The table below lists the density and mean nearest-neighbour distance of 10 crystals of space group I4mm, calculated with PBEsol in VASP. The mean atomic mass column is taken from the formula rather than from the calculations.

| crystal | mean atomic mass (u) | density (g/cm³) | mean nearest-neighbour distance (Å) |
|---|---|---|---|
| TaWMo | 153.58 | 15.8 | 2.7343 |
| TaW2Si3Ge3 | 94.53 | 10.9 | 2.6489 |
| GdIrSi3 | 86.75 | 8.5 | 2.4826 |
| Ti3W2MoSi3 | 76.83 | 8.7 | 2.6394 |
| Zn4PbSe2S3 | 72.28 | 6.0 | 2.4493 |
| CeGaNi2P | 71.64 | 7.9 | 2.4216 |
| Al2NiAgRu | 64.32 | 8.0 | 2.5352 |
| FeCo8Se3S5 | 54.38 | 6.4 | 2.1925 |
| ZrVMoN3 | 46.69 | 7.4 | 2.0593 |
| Ti2VMo2N5 | 40.86 | 7.2 | 2.0766 |

- The highest density in the table belongs to TaWMo, at 15.8 g/cm³, and the lowest to Zn4PbSe2S3, at 6.0 g/cm³.
- As a rule, though not in every case, the density is higher where the mean nearest-neighbour distance is larger.
- Zn4PbSe2S3 and ZrVMoN3 go against this tendency. Zn4PbSe2S3 has the larger mean nearest-neighbour distance (2.4493 Å against 2.0593 Å), yet its density is lower (6.0 g/cm³ against 7.4 g/cm³).
- For the 3 entries that contain tungsten, the mean density comes to 11.8 g/cm³. For all other entries it is 7.3 g/cm³.